For 6 films that contain selenium, we calculate the maximum atomic spin moment and density of states near the Fermi level with LDA, running the calculations in GPAW, and collect the results in the table below. A prior relaxation with PBEsol fixes the crystal structures used here.

| crystal | crystal structure | film | max. spin moment of an atom (μB) | DOS within 0.2 eV of the Fermi level (states/eV per atom) |
|---|---|---|---|---|
| Ba2TiMnSe6(10-10) | – | 12 Å, Se at the surface | 2.548 | 0.3 |
| NbVSe4(100) | Cmmm | 13.0 Å | 0.462 | 0.8 |
| Fe2TeSe(100) | Pmmn | 5.8 Å | 1.468 | 1.1 |
| Mo3Se2O4(111) | – | 8 Å, Se at the surface | 1.383 | 0.6 |
| MnZn2Se3(001) | – | 8 Å, Zn at the surface | 3.713 | 0.4 |
| Ba2TiMnTeSe5(10-10) | – | 12 Å, Te at the surface | 2.530 | 0.4 |

Crystals with a higher density of states near the Fermi level mostly have a smaller maximum atomic spin moment. The trend does not hold for Fe2TeSe(100) and NbVSe4(100). The density of states near the Fermi level of Fe2TeSe(100) (1.1 states/eV per atom) exceeds that of NbVSe4(100) (0.8 states/eV per atom), while the maximum atomic spin moment of Fe2TeSe(100) (1.468 μB) is larger than the 0.462 μB of NbVSe4(100).